# Crystals of three elements: volume per atom, Drude plasma energy and c-axis phonon-limited resistivity at 300 K

The table lists volume per atom, Drude plasma energy and c-axis phonon-limited resistivity at 300 K for 14 crystals of three elements. All values were calculated with PBEsol in the unnamed code.

```json
[
  {"crystal": "Ti3C2N", "structure": "I4/mmm", "volume per atom (Å³)": 9.680, "Drude plasma energy (eV)": 5.239, "c-axis phonon-limited resistivity at 300 K (μΩ cm)": 12.97},
  {"crystal": "NbAlC2", "structure": "R-3m", "volume per atom (Å³)": 10.338, "Drude plasma energy (eV)": 4.878, "c-axis phonon-limited resistivity at 300 K (μΩ cm)": 31.21},
  {"crystal": "HfTiN2", "structure": "R-3m", "volume per atom (Å³)": 10.402, "Drude plasma energy (eV)": 7.280, "c-axis phonon-limited resistivity at 300 K (μΩ cm)": 17.91},
  {"crystal": "ZrTi2C3", "structure": "P-3m1", "volume per atom (Å³)": 10.849, "Drude plasma energy (eV)": 3.482, "c-axis phonon-limited resistivity at 300 K (μΩ cm)": 13.70},
  {"crystal": "ZrHfN2", "structure": "P4/mmm", "volume per atom (Å³)": 11.599, "Drude plasma energy (eV)": 9.086, "c-axis phonon-limited resistivity at 300 K (μΩ cm)": 11.01},
  {"crystal": "WMoC", "structure": "P3m1", "volume per atom (Å³)": 12.300, "Drude plasma energy (eV)": 6.756, "c-axis phonon-limited resistivity at 300 K (μΩ cm)": 8.66},
  {"crystal": "Ga2Cu3Ag", "structure": "P3m1", "volume per atom (Å³)": 13.706, "Drude plasma energy (eV)": 8.141, "c-axis phonon-limited resistivity at 300 K (μΩ cm)": 8.35},
  {"crystal": "TiAl2Ir", "structure": "I-4m2", "volume per atom (Å³)": 14.530, "Drude plasma energy (eV)": 4.312, "c-axis phonon-limited resistivity at 300 K (μΩ cm)": 23.07},
  {"crystal": "TaWMo", "structure": "P3m1", "volume per atom (Å³)": 16.105, "Drude plasma energy (eV)": 7.288, "c-axis phonon-limited resistivity at 300 K (μΩ cm)": 4.12},
  {"crystal": "ZrHfC", "structure": "R3m", "volume per atom (Å³)": 16.344, "Drude plasma energy (eV)": 3.956, "c-axis phonon-limited resistivity at 300 K (μΩ cm)": 33.13},
  {"crystal": "YOs2Si2", "structure": "I4/mmm", "volume per atom (Å³)": 16.405, "Drude plasma energy (eV)": 4.976, "c-axis phonon-limited resistivity at 300 K (μΩ cm)": 12.54},
  {"crystal": "SrIrGe3", "structure": "I4mm", "volume per atom (Å³)": 19.892, "Drude plasma energy (eV)": 4.051, "c-axis phonon-limited resistivity at 300 K (μΩ cm)": 19.75},
  {"crystal": "InCuSn", "structure": "R-3m", "volume per atom (Å³)": 21.014, "Drude plasma energy (eV)": 7.419, "c-axis phonon-limited resistivity at 300 K (μΩ cm)": 7.77},
  {"crystal": "SrAlSi", "structure": "P-6m2", "volume per atom (Å³)": 24.111, "Drude plasma energy (eV)": 4.038, "c-axis phonon-limited resistivity at 300 K (μΩ cm)": 105.01}
]
```

SrAlSi has the highest c-axis phonon-limited resistivity at 300 K in the table, at 105.01 μΩ cm. TaWMo has the lowest, at 4.12 μΩ cm. Where the Drude plasma energy is higher, the c-axis phonon-limited resistivity at 300 K is usually lower. Against this trend, the c-axis phonon-limited resistivity at 300 K of NbAlC2 (31.21 μΩ cm) is higher than that of ZrTi2C3 (13.70 μΩ cm), even though the Drude plasma energy of NbAlC2 (4.878 eV) is higher than that of ZrTi2C3 (3.482 eV). The tendency is also broken by HfTiN2 and YOs2Si2. The Drude plasma energy of HfTiN2 is higher than that of YOs2Si2 (7.280 eV compared with 4.976 eV), yet HfTiN2 shows a higher c-axis phonon-limited resistivity at 300 K (17.91 μΩ cm compared with 12.54 μΩ cm). Averaged over the 3 crystals that contain aluminium, the c-axis phonon-limited resistivity at 300 K is 53.10 μΩ cm. Over the remaining crystals it is 13.63 μΩ cm. With almost equal Drude plasma energy, 4.051 eV for SrIrGe3 and 4.038 eV for SrAlSi, the two still differ clearly in c-axis phonon-limited resistivity at 300 K (19.75 μΩ cm and 105.01 μΩ cm).